For 7 films with (010) faces, VASP calculations at the PBE level give the mean nearest-neighbour distance and band gap shown below.

| crystal | crystal structure | film | mean nearest-neighbour distance (Å) | band gap (eV) |
|---|---|---|---|---|
| ZrTiS4(010) | P2_1/m | 3.7 Å | 2.321 | 1.4 |
| FeCoB(010) | Pbcm | 10.1 Å | 2.059 | 0.0 |
| Y2GaSn2As(010) | Amm2 | 8.8 Å | 3.000 | 0.0 |
| W2Si3Ge(010) | Amm2 | 6.9 Å | 2.544 | 0.0 |
| Al2CuAg2(010) | Immm | 5.9 Å | 2.652 | 0.0 |
| TiNiSi(010) | Pnma | 7.3 Å | 2.366 | 0.0 |
| MgZnO2(010) | Pmc2_1 | 5.7 Å | 1.895 | 2.3 |

By and large, the crystals with the larger mean nearest-neighbour distance are those with the smaller band gap. Compare ZrTiS4(010) with FeCoB(010). With 2.321 Å, ZrTiS4(010) has the larger mean nearest-neighbour distance (against 2.059 Å), yet its band gap of 1.4 eV is larger than the 0.0 eV of FeCoB(010). Of all entries, Y2GaSn2As(010) has the largest mean nearest-neighbour distance (3.000 Å) and MgZnO2(010) the smallest (1.895 Å).